A table of lattice parameter c, mean nearest-neighbour distance and density for crystals of space group P6_222

Here we present lattice parameter c, mean nearest-neighbour distance and density for 6 crystals of space group P6_222, all calculated with optB88-vdW in VASP.

```
crystal   c (Å)  mean nearest-neighbour distance (Å)  density (g/cm³)
WSi2     6.6573                                2.585            9.655
NbGe2    6.8175                                2.690            7.979
MoSi2    6.6213                                2.576            6.145
NbSi2    6.6320                                2.600            5.503
MoPb2    7.6270                                2.991           12.491
TaSi2    6.6034                                2.590            8.847
```

In this set, the mean nearest-neighbour distance spans 2.576 Å (MoSi2) to 2.991 Å (MoPb2). Crystals with a larger lattice parameter c tend to have a larger mean nearest-neighbour distance as well. For WSi2 and NbSi2 the pattern is reversed: WSi2 leads in lattice parameter c (6.6573 Å against 6.6320 Å), yet its mean nearest-neighbour distance is smaller (2.585 Å against 2.600 Å).